Listed below are 13 crystals of four elements with their transverse speed of sound and Poisson's ratio, calculated in MACE at the MACE-MPA-0 level.

```
crystal,structure,transverse speed of sound (km/s),Poisson's ratio
Al7Co4CuRh2,Amm2,3.673,0.2899
Ta3WSi4Ge4,Cm,3.344,0.2308
Ta2ZnCdO7,Imma,3.291,0.2709
CaMg9FeCo,P-6m2,2.894,0.2561
Zr2Hf4CS5,Cm,2.595,0.2834
Ca4Zr3HfS12,Pm,2.584,0.2911
Co2NiIrGe4,Pm,2.546,0.3097
Zr2SnPb3O9,Cm,2.481,0.3139
Ga4SiGeS2,I-4,2.470,0.3158
CaRu2PbO6,Imm2,2.469,0.3697
La2Al4Ag3Pd3,Amm2,2.329,0.2981
GaIn5Sb2As4,Pm,1.913,0.3168
GaCd2CuTe4,Cm,1.622,0.3292
```

As a tendency, the crystals with the higher Poisson's ratios have the lower transverse speeds of sound. The tendency does not hold for Al7Co4CuRh2 compared with CaMg9FeCo. Although the Poisson's ratio of Al7Co4CuRh2 is higher, at 0.2899 against 0.2561, its transverse speed of sound of 3.673 km/s is higher than the 2.894 km/s of CaMg9FeCo. Of all entries, Al7Co4CuRh2 has the highest transverse speed of sound (3.673 km/s) and GaCd2CuTe4 the lowest transverse speed of sound (1.622 km/s).